# Computed layer spacing, maximum atomic spin moment and density of states near the Fermi level of sheets that contain vanadium

For 9 sheets that contain vanadium, the table gives the layer spacing, maximum atomic spin moment and density of states near the Fermi level that the unnamed code yields at the PBE+D3(BJ) level.

| crystal | layer spacing (Å) | max. spin moment of an atom (μB) | DOS within 0.2 eV of the Fermi level (states/eV per atom) |
|---|---|---|---|
| VBrO | 8.316 | 1.5 | 0.772 |
| VClO | 7.825 | 1.5 | 0.742 |
| VSe2 | 5.999 | 0.4 | 0.650 |
| TiVTe4 | 6.448 | 1.2 | 0.575 |
| VSnSeS3 | 5.556 | 0.8 | 0.483 |
| HfVS4 | 5.611 | 0.9 | 0.443 |
| NbVSnS6 | 5.605 | 0.8 | 0.404 |
| TiVSnS6 | 5.565 | 0.7 | 0.382 |
| VSnS4 | 5.505 | 0.7 | 0.373 |

- The density of states near the Fermi level reaches its maximum for VBrO (0.772 states/eV per atom) and its minimum for VSnS4 (0.373 states/eV per atom).
- Crystals with a larger layer spacing mostly have a higher density of states near the Fermi level as well.
- An exception is NbVSnS6, whose layer spacing of 5.605 Å is larger than that of VSnSeS3 (5.556 Å), while its density of states near the Fermi level, 0.404 states/eV per atom, is lower than that of VSnSeS3, 0.483 states/eV per atom.
- Splitting the table, we find a mean density of states near the Fermi level of 0.417 states/eV per atom for the 5 crystals that contain sulfur and of 0.685 states/eV per atom for all others.